Band gaps of crystals of space group P-4m2, as calculated

For 8 crystals of space group P-4m2 we calculated the band gaps with PBE in GPAW, and the table collects the results. We took the structures as relaxed with PBEsol and did not relax them again. The column with the mean atomic mass needs no calculation at all. You can read it off the formula.

| crystal | band gap (eV) | mean atomic mass (u) |
|---|---|---|
| ZrHfSi2O8 | 3.4 | 37.82 |
| B2SbP | 0.6 | 43.59 |
| Zr2HfGeO8 | 1.1 | 46.80 |
| KNa3Al2In2 | 0.0 | 48.96 |
| GaInP2 | 1.0 | 61.62 |
| InBAs2 | 0.0 | 68.87 |
| HfSnS4 | 0.0 | 70.91 |
| In2Ag2SnSb | 0.0 | 114.31 |

- If we split the table, the 3 crystals that contain hafnium average 1.5 eV in band gap, and the others average 0.3 eV.
- The band gap and the mean atomic mass mostly pull in opposite directions here. Where the band gap is larger, the mean atomic mass is usually lower.
- Zr2HfGeO8 and B2SbP go against the trend. Zr2HfGeO8 has the larger band gap of the two (1.1 eV versus 0.6 eV), but its mean atomic mass of 46.80 u is higher than the 43.59 u we get for B2SbP.